Calculated data: mean nearest-neighbour distance, energy above the bulk and layer spacing of 10 sheets that contain sulfur. Method: LDA. Program: SIESTA 5.4.2.

```
crystal       form  mean nearest-neighbour distance (Å)  energy above the bulk (J/m²)  layer spacing (Å)
ScSbTe2S  3 layers                                2.808                           0.8             9.5894
Pt2TeS    3 layers                                2.464                           0.7             6.4031
MoTeS     3 layers                                2.510                           0.5             6.4340
VS2       4 layers                                2.315                           0.4             5.5036
TiSeS     4 layers                                2.436                           0.4             5.7179
Cu2WS4    2 layers                                2.244                           0.3             4.7776
Ta2ZnS4   2 layers                                2.461                           0.3            11.9484
Ta2PdS6   2 layers                                2.383                           0.3             5.6108
InS       2 layers                                2.515                           0.3             7.8463
SiS2      3 layers                                2.303                           0.2             5.6938
```

The largest layer spacing is that of Ta2ZnS4, at 11.9484 Å. The smallest layer spacing is that of Cu2WS4, at 4.7776 Å. Mean nearest-neighbour distance and layer spacing tend to rise together. Where the mean nearest-neighbour distance is larger, the layer spacing is mostly larger. An example that breaks the trend is MoTeS, whose mean nearest-neighbour distance of 2.510 Å is larger than the 2.461 Å of Ta2ZnS4, but whose layer spacing of 6.4340 Å is smaller than the 11.9484 Å of Ta2ZnS4. Similar mean nearest-neighbour distance does not mean similar layer spacing here. Pt2TeS and Ta2ZnS4 have 2.464 Å and 2.461 Å, but 6.4031 Å and 11.9484 Å.